The table below lists the minimum optical phonon frequency, effective hole mass and electronic permittivity of 11 crystals of three elements, all calculated with PBEsol in VASP 6.6.1.

\begin{tabular}{lrrrr}
\hline
crystal & structure & min. optical phonon at Γ (cm⁻¹) & hole mass (mₑ) & electronic relative permittivity \\
\hline
Mg3SbH3 & Pm-3m & -409.1 & 0.6 & 7.05 \\
PbTiO3 & cubic perovskite & -147.9 & 0.4 & 8.64 \\
VGa3O7 & R3m & 40.0 & 2.0 & 4.18 \\
BaCO3 & Pnma & 73.5 & 1.4 & 2.89 \\
NaAsSe2 & R3m & 89.3 & 0.7 & 14.45 \\
LiYTe2 & R-3m & 93.4 & 0.5 & 9.14 \\
MgV2O6 & C2/m & 93.5 & 3.4 & 4.12 \\
Al2GaP3 & I-4m2 & 107.1 & 0.3 & 9.04 \\
GaInO3 & R3c & 133.7 & 1.5 & 4.78 \\
InBO3 & R-3c & 149.5 & 1.5 & 3.69 \\
BeGeN2 & I-42d & 256.3 & 0.5 & 5.28 \\
\hline
\end{tabular}

Of the crystals listed, BeGeN2 has the highest minimum optical phonon frequency, at 256.3 cm⁻¹, whilst Mg3SbH3 has the lowest, at -409.1 cm⁻¹. Minimum optical phonon frequency and electronic permittivity do not appear to be connected in any clear way across these crystals. Although the minimum optical phonon frequency of LiYTe2 (93.4 cm⁻¹) is close to that of MgV2O6 (93.5 cm⁻¹), the electronic permittivity is quite different, 9.14 for LiYTe2 and 4.12 for MgV2O6. Imaginary phonon frequencies are shown in the table as negative values. Any such value means the structure is unstable in the form given.